Calculated ionisation energy and band gap of films that contain oxygen

Listed are 7 films that contain oxygen with their ionisation energy and band gap, all computed at the vdW-DF level in SIESTA. Before these calculations, each structure was relaxed with PBE.

| crystal | crystal structure | film | ionisation energy (eV) | band gap (eV) |
|---|---|---|---|---|
| TiO2(001) | rutile | 7.4 Å | 5.544 | 1.479 |
| Ba2CaMoO6(110) | Fm-3m | 12.0 Å | 4.798 | 2.004 |
| MgGeO3(001) | C2/c | 10.3 Å | 6.574 | 2.068 |
| PbSbAsO6(11-20) | P312 | 7.8 Å | 7.218 | 2.433 |
| V2Cd2O7(110) | C2/m | 11.1 Å | 7.227 | 2.640 |
| LiTaO3(11-20) | R3c | 10.4 Å | 6.737 | 3.424 |
| Al2O3(0001) | R-3c | 6.6 Å | 7.172 | 5.059 |

Of these crystals, Al2O3(0001) has the largest band gap, at 5.059 eV, and TiO2(001) the smallest band gap, at 1.479 eV. A larger band gap tends to go with a higher ionisation energy. Against this, LiTaO3(11-20) has a larger band gap than PbSbAsO6(11-20) (3.424 eV against 2.433 eV) but a lower ionisation energy (6.737 eV against 7.218 eV).